Mean nearest-neighbour distance, density and band gap in a set of crystals of space group P1

For 11 crystals of space group P1, the mean nearest-neighbour distance, density and band gap were calculated with PBEsol using VASP, and the results are collected in the table below.

| crystal | mean nearest-neighbour distance (Å) | density (g/cm³) | band gap (eV) |
|---|---|---|---|
| Na10In2Se3S5 | 2.65 | 2.954 | 1.758 |
| Si2SnS2O4 | 1.77 | 3.126 | 2.025 |
| Mg3ZnSi4N8 | 1.82 | 3.564 | 3.701 |
| Mg4Zr2SiGeN8 | 1.93 | 4.027 | 2.640 |
| AlGaIn4P6 | 2.44 | 4.357 | 0.993 |
| Zr2Hf2TeSe3S4 | 2.45 | 4.631 | 1.289 |
| MgZnIn2Si2N6 | 1.85 | 5.327 | 1.810 |
| Zn2Pb2SbAsP2 | 2.47 | 6.364 | 0.000 |
| La9Pd5Pt | 2.96 | 8.190 | 0.000 |
| TaNbSb2 | 2.77 | 10.384 | 0.000 |
| AgAu3Pt | 2.82 | 18.055 | 0.000 |

The band gaps of Mg3ZnSi4N8 and MgZnIn2Si2N6, at 3.701 eV and 1.810 eV, are well apart, even though their mean nearest-neighbour distances are nearly equal at 1.82 Å and 1.85 Å. The mean nearest-neighbour distance and the band gap broadly move in opposite directions: entries whose mean nearest-neighbour distance is larger mostly have a band gap that is smaller. An exception is Na10In2Se3S5 compared with AlGaIn4P6: although the mean nearest-neighbour distance of Na10In2Se3S5 is larger (2.65 Å against 2.44 Å), its band gap is larger (1.758 eV against 0.993 eV). Splitting the table, the 4 entries that contain silicon average 2.544 eV in band gap, compared with 0.577 eV for the others.